For this exercise we took 8 crystals that contain tin and calculated their formation energy, volume per atom and density with vdW-DF3-opt2, using Quantum ESPRESSO. The results are in the table. The column with the mean atomic mass was taken from the formulas, not from the calculations.

```
crystal    structure  formation energy (eV/atom)  volume per atom (Å³)  density (g/cm³)  mean atomic mass (u)
Sn3Te2Se       P-3m1                       −0.36                  30.4            6.279                   115
CaSn3Se4       Pm-3m                       −0.91                  26.8            5.508                    89
CdCu2SnS4      I-42m                       −0.50                  21.2            4.754                    61
Au5Sn            R32                       −0.05                  18.4           16.596                   184
CuAuSn        I4/mmm                       −0.09                  18.3           11.489                   126
AgPd2Sn       P4/mmm                       −0.30                  17.0           10.737                   110
Cu3Au2Sn          C2                        0.00                  15.4           12.618                   117
Cu5Sn            R32                        0.04                  13.3            9.104                    73
```

When we sorted the crystals by volume per atom, the formation energy mostly went the other way: where the volume per atom was larger, the formation energy was usually lower. Not all crystals followed this. Compared with AgPd2Sn, Au5Sn had a larger volume per atom, 18.4 Å³ against 17.0 Å³, and still a higher formation energy, −0.05 eV/atom against −0.30 eV/atom. The highest formation energy in the table belonged to Cu5Sn, with 0.04 eV/atom, and the lowest to CaSn3Se4, with −0.91 eV/atom.